### Table of ionisation energy and maximum atomic spin moment for single layers

The values in this table are calculated ionisation energy and maximum atomic spin moment for 8 single layers, obtained with HSEsol as implemented in VASP. All calculations use crystal structures relaxed previously with PBEsol.

```
crystal	ionisation energy (eV)	max. spin moment of an atom (μB)
CoCl2	7.755	2.64
TiMnCl6	7.666	4.52
CuF2	9.947	0.80
MnBi2S4	6.221	4.47
CrI3	6.359	3.16
CrBr3	7.526	3.03
CrCl3	8.402	2.99
NiCl2O8	9.969	1.75
```

Of all entries, NiCl2O8 has the highest ionisation energy (9.969 eV) and MnBi2S4 the lowest (6.221 eV). Where the ionisation energy is higher, the maximum atomic spin moment is mostly smaller. TiMnCl6 departs from this pattern relative to CrI3. Its ionisation energy is higher, 7.666 eV against 6.359 eV, while its maximum atomic spin moment is larger, 4.52 μB against 3.16 μB.